## Table of density, elastic constant C12, formation energy and elastic constant C33: crystals of space group P3m1 that contain molybdenum

The table below lists the density, elastic constant C12, formation energy and elastic constant C33 of 8 crystals of space group P3m1 that contain molybdenum, calculated at the MACE-MPA-0 level with MACE.

```
crystal     density (g/cm³)  C12 (GPa)  formation energy (eV/atom)  C33 (GPa)
VW2Mo3C6              10.65        255                     −0.1389      828.5
CoNiMo2                9.50        255                      0.2268      280.8
TiRuMo2N4              8.40        206                     −0.4708      634.7
TaVMo                 11.44        197                     −0.0539      332.8
TiAl2Mo3C2             6.45        129                     −0.3572      315.5
FeMoAsP                7.68        121                     −0.3433      287.2
FeMoBiP                9.72         81                     −0.0089      168.8
FeMoSbP                8.09         66                     −0.1573      195.3
```

In the series FeMoAsP 121 GPa, FeMoSbP 66 GPa, FeMoBiP 81 GPa, one element is replaced by the next one down its group, but the elastic constant C12 neither rises nor falls throughout. Crystals whose elastic constant C12 is higher mostly show a higher elastic constant C33 as well. This does not hold for every pair. CoNiMo2 has the higher elastic constant C12 (255 GPa against 197 GPa for TaVMo), yet its elastic constant C33 is lower: 280.8 GPa against 332.8 GPa. Averaged over the 3 crystals that contain iron, the elastic constant C12 is 89 GPa. For the others the mean is 208 GPa.